Calculated change in volume per atom, distance to the site's neighbours and density of states near the Fermi level of point defects in crystals that contain sulfur

The table lists the change in volume per atom, distance to the site's neighbours and density of states near the Fermi level of 9 point defects in crystals that contain sulfur, all calculated with r2SCAN+D3(BJ) in GPAW 26.7.0.

| crystal | crystal structure | defect | change in volume (%) | mean distance to neighbours (Å) | DOS within 0.4 eV of the Fermi level (states/eV per atom) |
|---|---|---|---|---|---|
| TaWSe2S2 | P3m1 | 25% P | -3.22 | 2.2985 | 0.2 |
| HfTi4Se5S5 | P3m1 | 20% As | -0.62 | 2.5942 | 0.3 |
| PtSeS | P3m1 | 16.7% Sb | -0.61 | 2.6127 | 0.2 |
| TiWMoS6 | P3m1 | 16.7% As | -0.48 | 2.5513 | 0.5 |
| TaWSeS3 | P3m1 | 16.7% P | 0.58 | 2.4408 | 0.3 |
| TiPtS4 | P-3m1 | Cl-doped, cell of 24 atoms | 0.79 | 2.5536 | 0.3 |
| Pt3Se5S | R3 | 20% Bi | 1.90 | 2.7192 | 0.3 |
| TaS2 | CdI2 type | Br-doped, cell of 27 atoms | 2.28 | 2.7559 | 0.3 |
| NbWSe2S2 | P-6m2 | 25% Sb | 3.01 | 2.9980 | 0.4 |

The distance to the site's neighbours ranges from 2.2985 Å for TaWSe2S2 with 25% P to 2.9980 Å for NbWSe2S2 with 25% Sb. As a rule, though not without exceptions, a larger change in volume per atom goes with a larger distance to the site's neighbours in this table. Compare TaWSeS3 with 16.7% P with HfTi4Se5S5 with 20% As: a larger change in volume per atom for TaWSeS3 with 16.7% P (0.58 % against -0.62 %) comes with a smaller distance to the site's neighbours (2.4408 Å against 2.5942 Å).